This table covers 11 films that contain bismuth. Its columns give the mean nearest-neighbour distance and surface energy, computed with PBE using GPAW.

```
crystal          crystal structure    film  mean nearest-neighbour distance (Å)  surface energy (J/m²)
Al2BiAs(11-20)                 R3m   6.4 Å                               2.5539                    0.5
NaBiTeSe(11-20)                R3m   6.5 Å                               2.8711                    0.5
NbSi2BiO8(100)               I-4m2  10.3 Å                               1.7416                    0.3
ZnBi(001)                     Pbca   4.2 Å                               2.6497                    0.2
Fe2CuAuBi2(001)              P-4m2  15.2 Å                               2.7135                    0.4
NbBi(110)                   I4_1md   4.1 Å                               2.7093                    0.9
InBiO3(100)                   Pnma  12.2 Å                               2.1686                    0.6
BaLiBi(10-10)                P-62m  14.5 Å                               3.2405                    0.5
YRuBi(110)            half-Heusler   4.7 Å                               2.6044                    0.8
BiSbSe3(100)                  Pnma   5.8 Å                               2.7062                    0.0
Rb3Bi(0001)               P6_3/mmc   5.8 Å                               3.8681                    0.1
```

NbBi(110) has the highest surface energy here, 0.9 J/m². BiSbSe3(100) has the lowest, 0.0 J/m². For these crystals, the mean nearest-neighbour distance and the surface energy show no clear link. Fe2CuAuBi2(001) and NbBi(110) almost match in mean nearest-neighbour distance: 2.7135 Å against 2.7093 Å. In surface energy they differ clearly: 0.4 J/m² against 0.9 J/m².